Calculated work function, surface energy and mean nearest-neighbour distance of films with (110) faces

For 11 films with (110) faces, the work function, surface energy and mean nearest-neighbour distance given below were calculated with PBEsol, using GPAW 26.7.0.

| crystal | crystal structure | film | work function (eV) | surface energy (J/m²) | mean nearest-neighbour distance (Å) |
|---|---|---|---|---|---|
| NbAlRu2(110) | Heusler | 4.3 Å | 4.6 | 2.65 | 2.51 |
| VAlFeCo(110) | F-43m | 8.0 Å | 4.8 | 2.58 | 2.36 |
| TiMoSi4(110) | F222 | 8.1 Å | 4.3 | 2.58 | 2.48 |
| NiRu3(110) | Pmmm | 4.3 Å | 5.2 | 2.46 | 2.50 |
| AlGaNiRu(110) | P4mm | 8.4 Å | 4.9 | 1.91 | 2.48 |
| TiGaNiRu(110) | P4mm | 8.7 Å | 4.6 | 1.81 | 2.50 |
| Sc2ZnPt(110) | Heusler | 4.6 Å | 3.6 | 1.33 | 2.64 |
| Li2GaPt(110) | F-43m | 6.3 Å | 3.7 | 1.09 | 2.52 |
| Al3InCu2(110) | Fmm2 | 8.6 Å | 4.3 | 1.06 | 2.52 |
| CaLaCd2(110) | Heusler | 8.1 Å | 3.3 | 0.84 | 3.24 |
| Li3Ag2(110) | P4/mmm | 8.9 Å | 3.4 | 0.69 | 2.72 |

In general, the mean nearest-neighbour distance is smaller where the work function is larger. NbAlRu2(110) and TiMoSi4(110) are one exception. NbAlRu2(110) has the larger work function of the two, 4.6 eV compared with 4.3 eV, while its mean nearest-neighbour distance, 2.51 Å, is larger than that of TiMoSi4(110), 2.48 Å. Of the crystals listed, NiRu3(110) has the largest work function (5.2 eV) and CaLaCd2(110) the smallest (3.3 eV).